### Data set: crystals that contain silver and their band gap and effective electron mass

This exercise uses calculated data for 11 crystals that contain silver. The table gives band gap and effective electron mass, obtained with HSE06 in the unnamed code. Before these calculations, all structures had been relaxed with r2SCAN. The mean atomic mass is not a calculated result. It follows directly from the chemical formula.

| crystal | structure | band gap (eV) | electron mass (mₑ) | mean atomic mass (u) |
|---|---|---|---|---|
| AgC2N3 | Cmcm | 4.138 | 0.436 | 28.99 |
| GaAgO2 | P3m1 | 1.956 | 0.273 | 52.40 |
| Cu3AgGe4P4S4 | R3m | 0.491 | 0.107 | 52.57 |
| Ag3PS4 | I-42m | 2.151 | 0.239 | 60.35 |
| MgAg2SnS4 | I-42m | 1.641 | 0.219 | 60.87 |
| Cu2AgPSe4 | I-42m | 1.250 | 0.134 | 72.73 |
| CdAg2SiSe4 | I-42m | 1.356 | 0.139 | 84.01 |
| MgAg2SnSe4 | I-42m | 1.016 | 0.135 | 84.33 |
| CdAg2GeSe4 | I-42m | 0.846 | 0.097 | 89.58 |
| ZnAg2GeTe4 | I-4 | 0.872 | 0.093 | 108.02 |
| TlAgTe | Cmcm | 0.818 | 0.121 | 146.62 |

There is a general trend between the band gap and the effective electron mass. It is not strict, but a larger band gap mostly means a larger effective electron mass. An example against the trend is ZnAg2GeTe4 compared with Cu3AgGe4P4S4. With 0.872 eV against 0.491 eV, ZnAg2GeTe4 has the larger band gap. Its effective electron mass, however, is smaller: 0.093 mₑ against 0.107 mₑ. A calculation like this cannot settle whether a crystal can be made. Several of the crystals here exist only on paper.